### Log entry, crystals that contain titanium: Fermi velocity and net spin moment per atom

This table holds the Fermi velocity and net spin moment per atom for 17 crystals that contain titanium. None of it is measured: the numbers were computed with PBEsol, using VASP. We did not relax the structures again here. They come from an earlier relaxation with PBE. No calculation is needed for the mean atomic mass: it follows from the chemical formula.

```
crystal,structure,mean Fermi velocity (×10⁵ m/s),net moment per atom (μB),mean atomic mass (u)
TiCrO2,P-3m1,1.8,0.99,33
TiCrTe2,P-3m1,2.5,0.97,89
TiCrSe2,P-3m1,2.7,0.97,64
TiCrS2,P-3m1,2.9,0.84,41
TiCrN2,P3m1,3.3,0.54,32
TiCo,CsCl type,3.2,0.43,53
TiAl2Ir,I4/mmm,2.7,0.33,74
TiAl2Co,I4/mmm,2.0,0.33,40
TiAl2Rh,I4/mmm,2.2,0.32,51
KTiS2,R-3m,2.0,0.23,38
TiIn,WC type,2.6,0.22,81
TiAlCoPt,Pmmm,3.1,0.22,82
TiInAs2,P3m1,1.8,0.20,78
Ti3Ag,Cu3Au type,1.6,0.14,63
TiCoCu2,Pmmm,3.1,0.09,58
TiAl2Ni,I4/mmm,2.2,0.05,40
TiMoN2,P-6m2,2.6,0.04,43
```

Plotting the net spin moment per atom against the Fermi velocity for this set gives no clear pattern.